### Table of maximum atomic spin moments for crystals of four elements

The table below lists maximum atomic spin moments for 13 crystals of four elements, calculated with revPBE in SIESTA 5.4.2. These calculations start from structures relaxed earlier with PBE. The mean atomic mass needs no calculation, since it follows from the formula of each crystal.

```
crystal	structure	max. spin moment of an atom (μB)	mean atomic mass (u)
NiAuPdPt	Cm	0.804	139.3
TiMn2BiO6	R3	4.406	46.3
TaIr2RuO8	Cmm2	0.580	66.2
CuHgC2O6	R-3	0.571	38.4
Co3PdSiGe	Pm	0.923	64.0
Co3RuSiGe	Pm	0.779	63.1
Co3PtSiGe	Pm	0.968	78.8
Cr2FeSnC	P4/mmm	1.624	58.1
NiAu2Pd2Pt3	Fmm2	0.860	156.3
Co3NiSiGe	Pm	0.801	56.0
AlFe2BiO6	R3	3.849	44.4
VGaSnC	P3m1	0.415	62.8
Co2Ni8PdPt	Pm	1.889	74.1
```

The largest maximum atomic spin moment in the table belongs to TiMn2BiO6 (4.406 μB), the smallest to VGaSnC (0.415 μB). Knowing the mean atomic mass of a crystal here says little about its maximum atomic spin moment. Down the group the maximum atomic spin moment increases step by step: Co3NiSiGe 0.801 μB, Co3PdSiGe 0.923 μB, Co3PtSiGe 0.968 μB. Averaged over the 4 crystals that contain oxygen, the maximum atomic spin moment is 2.352 μB. For the rest it is 1.007 μB.